We calculate the mean nearest-neighbour distance and density of 12 crystals of space group P-6m2 with PBEsol, using GPAW, and collect the results in the table below. We take the mean atomic mass from the formula, so it does not depend on the calculations.

| crystal | mean nearest-neighbour distance (Å) | density (g/cm³) | mean atomic mass (u) |
|---|---|---|---|
| ZrCo6PtGe5 | 2.44 | 9.9 | 77 |
| LaZnNi4 | 2.50 | 8.5 | 73 |
| Ni4SiGe | 2.33 | 8.4 | 56 |
| InAgSn2 | 2.88 | 7.6 | 115 |
| InNi3CuAg | 2.48 | 9.7 | 77 |
| Ta2Nb3N5 | 2.21 | 11.1 | 71 |
| K2ZnPbAs2 | 2.96 | 4.5 | 83 |
| NbCo6Si2Ge4 | 2.39 | 8.3 | 61 |
| TaInSe2 | 2.66 | 8.2 | 113 |
| InNi4Ge | 2.41 | 9.4 | 70 |
| Y4P2O3 | 2.40 | 4.8 | 52 |
| HfTa3 | 2.92 | 15.9 | 180 |

- The mean nearest-neighbour distance ranges from 2.21 Å for Ta2Nb3N5 to 2.96 Å for K2ZnPbAs2.
- The data show a broad trend in which the mean atomic mass is higher where the mean nearest-neighbour distance is larger.
- The tendency does not hold for Y4P2O3 and Ta2Nb3N5. With a mean nearest-neighbour distance of 2.40 Å, Y4P2O3 exceeds Ta2Nb3N5 (2.21 Å) in this respect, but its mean atomic mass of 52 u is lower than that of Ta2Nb3N5, which is 71 u.

These calculations do not establish that every crystal listed can be synthesised. Some are known only as theoretical structures.